**Computed lattice parameter a and maximum zone-centre phonon frequency without LO shift of crystals with the half-Heusler structure that contain arsenic**

Using PET-OMAD-S in UPET 0.3.1, we calculated the lattice parameter a and maximum zone-centre phonon frequency without LO shift of 9 crystals with the half-Heusler structure that contain arsenic, which the table below summarizes.

```
crystal   a (Å)  max. phonon at Γ, no LO shift (cm⁻¹)
CaAuAs   6.4840                                 209.5
ZrCoAs   5.7814                                 250.6
LiZnAs   5.8788                                 328.0
TiCoAs   5.5427                                 280.2
LiCdAs   6.2346                                 258.1
MgNiAs   5.7281                                 286.1
LiMgAs   6.1519                                 317.7
NaSrAs   7.1470                                 156.8
YPtAs    6.3422                                 196.4
```

Where the lattice parameter a is larger, the maximum zone-centre phonon frequency without LO shift is usually lower. The trend does not hold for LiZnAs and TiCoAs. Although the lattice parameter a of LiZnAs is larger (5.8788 Å compared with 5.5427 Å), its maximum zone-centre phonon frequency without LO shift is higher, at 328.0 cm⁻¹ against 280.2 cm⁻¹. The highest maximum zone-centre phonon frequency without LO shift in the set belongs to LiZnAs, at 328.0 cm⁻¹, while NaSrAs has the lowest maximum zone-centre phonon frequency without LO shift, at 156.8 cm⁻¹. Averaged over the 3 crystals that contain lithium, the maximum zone-centre phonon frequency without LO shift is 301.3 cm⁻¹, against 229.9 cm⁻¹ for the other crystals.